For 8 crystals of space group I-4, the table gives the band gap and formation energy as calculated with PBEsol in Quantum ESPRESSO. The mean atomic mass comes from the formula alone, not from the calculations.

| crystal | band gap (eV) | formation energy (eV/atom) | mean atomic mass (u) |
|---|---|---|---|
| Si5CN8 | 2.151 | -0.7902 | 18.89 |
| LaScAlBiO6 | 2.331 | -2.8660 | 51.58 |
| YGaIn2N4 | 1.003 | -0.5059 | 55.54 |
| Mg2SiSnP4 | 1.577 | -0.3501 | 39.91 |
| LaScAlInO6 | 1.904 | -2.8724 | 42.17 |
| BaSrTiSnO6 | 3.072 | -2.7727 | 48.75 |
| Ga4InAsP4 | 1.230 | -0.3440 | 59.25 |
| HfSiGe2O8 | 1.887 | -2.2858 | 39.99 |

The largest band gap belongs to BaSrTiSnO6 (3.072 eV), the smallest band gap to YGaIn2N4 (1.003 eV). Crystals with a higher formation energy mostly have a smaller band gap. Compare BaSrTiSnO6 with LaScAlInO6: the formation energy is -2.7727 eV/atom and -2.8724 eV/atom, so BaSrTiSnO6 has the higher formation energy. The band gap of BaSrTiSnO6 (3.072 eV) is nevertheless larger than that of LaScAlInO6 (1.904 eV).